### Results for crystals that contain antimony: Young's modulus, elastic constant C12, minimum optical phonon frequency and volume per atom

For 15 crystals that contain antimony, the Young's modulus, elastic constant C12, minimum optical phonon frequency and volume per atom were calculated with PBEsol using VASP 6.6.1, and the results are given below.

| crystal | Young's modulus (GPa) | C12 (GPa) | min. optical phonon at Γ (cm⁻¹) | volume per atom (Å³) |
|---|---|---|---|---|
| SrCa2Sb2 (P-3m1) | 43.37 | 27.07 | 74.22 | 35.203 |
| Zn2CdSb2 (P-3m1) | 50.35 | 45.61 | 47.84 | 23.369 |
| In2CuSbS2 (I-4m2) | 53.32 | 35.97 | 30.59 | 24.939 |
| Ca3SbCl3 (Pm-3m) | 55.67 | 10.59 | 60.70 | 29.173 |
| In4SbAs2P (P3m1) | 61.54 | 41.26 | 26.01 | 29.038 |
| Al3Ga2InSb6 (P3m1) | 67.74 | 35.66 | 25.10 | 29.934 |
| ZnAlSbS (R3m) | 71.11 | 36.53 | 53.40 | 24.352 |
| Al2Ga2Sb3As (R3m) | 71.24 | 40.85 | 38.41 | 27.494 |
| Al3Sb2As (P3m1) | 79.15 | 36.43 | 44.77 | 27.144 |
| Al3In2SbAs4 (R3m) | 79.45 | 39.41 | 32.51 | 26.186 |
| LaAgSb2 (P4/nmm) | 91.57 | 57.17 | 54.33 | 25.508 |
| Sb4C3 (R-3m) | 97.18 | 52.06 | -334.48 | 18.314 |
| Al2BSb2As (I-4m2) | 101.28 | 31.26 | 64.89 | 23.242 |
| Ca3Ag3SbP2 (P-6) | 101.76 | 42.54 | 66.24 | 20.733 |
| Ni3Sb (Cu3Au type) | 188.27 | 150.25 | 149.39 | 12.469 |

As a tendency, Young's modulus and volume per atom move in opposite directions across these crystals. Against this tendency, Al2Ga2Sb3As combines a higher Young's modulus than Zn2CdSb2 (71.24 GPa against 50.35 GPa) with a volume per atom that is larger (27.494 Å³ against 23.369 Å³). The Young's modulus ranges from 43.37 GPa for SrCa2Sb2 to 188.27 GPa for Ni3Sb.

A negative frequency in the table stands for an imaginary mode, which indicates that the structure is not stable as given.